# Calculated formation energy and mean nearest-neighbour distance for crystals that contain tantalum

We calculated the formation energy and mean nearest-neighbour distance of 11 crystals that contain tantalum with PBEsol, using VASP 6.6.1, and collected the results in the table below.

```json
[
  {"crystal": "TaIr2", "structure": "P6_422", "formation energy (eV/atom)": -0.38, "mean nearest-neighbour distance (Å)": 2.6689},
  {"crystal": "Sc2TaNbFe2Ru2", "structure": "P4mm", "formation energy (eV/atom)": -0.38, "mean nearest-neighbour distance (Å)": 2.6481},
  {"crystal": "TaNb2P3", "structure": "Cc", "formation energy (eV/atom)": -1.08, "mean nearest-neighbour distance (Å)": 2.5147},
  {"crystal": "TiTa2Co8Mo", "structure": "P3m1", "formation energy (eV/atom)": -0.22, "mean nearest-neighbour distance (Å)": 2.4416},
  {"crystal": "TaNbS5", "structure": "Immm", "formation energy (eV/atom)": -0.64, "mean nearest-neighbour distance (Å)": 2.3708},
  {"crystal": "ZrTa2SiC2", "structure": "P-3m1", "formation energy (eV/atom)": -0.62, "mean nearest-neighbour distance (Å)": 2.2816},
  {"crystal": "TaNb3N4", "structure": "C2/c", "formation energy (eV/atom)": -1.35, "mean nearest-neighbour distance (Å)": 2.1855},
  {"crystal": "Sr2TaAlO6", "structure": "P4/mmm", "formation energy (eV/atom)": -3.15, "mean nearest-neighbour distance (Å)": 2.0796},
  {"crystal": "TaVO4", "structure": "P2_1/c", "formation energy (eV/atom)": -2.69, "mean nearest-neighbour distance (Å)": 1.9821},
  {"crystal": "Ti2TaVO8", "structure": "Cmm2", "formation energy (eV/atom)": -2.91, "mean nearest-neighbour distance (Å)": 1.9540},
  {"crystal": "TiTa2NbO8", "structure": "Pmm2", "formation energy (eV/atom)": -2.66, "mean nearest-neighbour distance (Å)": 1.9170}
]
```

The data showed a general tendency for the formation energy to be higher where the mean nearest-neighbour distance was larger. The comparison of Sr2TaAlO6 with TiTa2NbO8 ran counter to this: a mean nearest-neighbour distance of 2.0796 Å against 1.9170 Å came with a formation energy of -3.15 eV/atom against -2.66 eV/atom, so the formation energy of Sr2TaAlO6 was lower. A further exception was found for TaNb2P3 and ZrTa2SiC2: TaNb2P3 had the larger mean nearest-neighbour distance (2.5147 Å against 2.2816 Å), yet its formation energy of -1.08 eV/atom was lower than the -0.62 eV/atom of ZrTa2SiC2. The largest mean nearest-neighbour distance in the table was found for TaIr2, at 2.6689 Å, and the smallest for TiTa2NbO8, at 1.9170 Å.